Calculated band gaps of crystals that contain sodium

This table gives calculated band gaps for 10 crystals that contain sodium. The calculations used LDA and were run in Quantum ESPRESSO. The crystal structures were relaxed beforehand with PBEsol. The chemical formula fixes the mean atomic mass, so this quantity requires no calculation.

```
crystal         structure  mean atomic mass (u)  band gap (eV)
NaAgBr2            P4/mmm                 72.67           0.68
NaLaTi2O6            Amm2                 35.36           1.91
NaInO              P4/mmm                 51.27           0.00
Na2PtCl6            Fm-3m                 50.42           1.47
NaAgH2F4             C2/m                 26.11           2.19
CsNaH2               R-3m                 39.48           1.86
Na2O         antifluorite                 20.66           1.93
Na3Sb            P6_3/mmc                 47.68           0.37
NaGaTe2            I4/mcm                 86.98           0.00
NaIn3Sb2Te2         P-4m2                108.27           0.00
```

As a rule, though with some exceptions, the mean atomic mass is lower for crystals whose band gap is larger. The tendency does not hold for NaAgBr2 and NaInO: NaAgBr2 has the larger band gap of the two, 0.68 eV against 0.00 eV, but its mean atomic mass, 72.67 u, is higher than that of NaInO, 51.27 u.